Calculations with r2SCAN in the unnamed code supply the electronic permittivity, density, static permittivity and mean nearest-neighbour distance of the 10 crystals of three elements shown below.

\begin{tabular}{lrrrrr}
\hline
crystal & structure & electronic relative permittivity & density (g/cm³) & static relative permittivity & mean nearest-neighbour distance (Å) \\
\hline
HfSn3O8 & C222 & 3.8 & 6.7 & 10 & 2.05 \\
YGaN2 & R-3m & 8.1 & 6.5 & 55 & 2.26 \\
SrMg2O3 & Immm & 3.3 & 4.2 & 14 & 2.12 \\
GaAlN2 & Pmc2\_1 & 4.8 & 4.8 & 9 & 1.90 \\
Al2InP3 & P3m1 & 7.9 & 3.3 & 10 & 2.39 \\
AlGa5N6 & R3 & 5.2 & 5.7 & 10 & 1.92 \\
TiSi2O6 & C2 & 2.8 & 2.6 & 5 & 1.64 \\
BaLiF3 & cubic perovskite & 2.5 & 5.3 & 13 & 2.16 \\
Zn4SeS3 & Pm & 5.6 & 4.5 & 9 & 2.35 \\
LiHO & R3m & 2.4 & 1.7 & 7 & 1.29 \\
\hline
\end{tabular}

The highest electronic permittivity in the table belongs to YGaN2 (8.1). The lowest is that of LiHO (2.4). As a rule, the electronic permittivity and the mean nearest-neighbour distance rise together in this table, although individual crystals may depart from this. An exception is found in GaAlN2 and BaLiF3. The electronic permittivity of GaAlN2 is higher (4.8 against 2.5), but its mean nearest-neighbour distance, at 1.90 Å, is smaller than that of BaLiF3, at 2.16 Å. The 4 crystals that contain oxygen have a mean electronic permittivity of 3.1, while the remaining crystals have a mean of 5.7.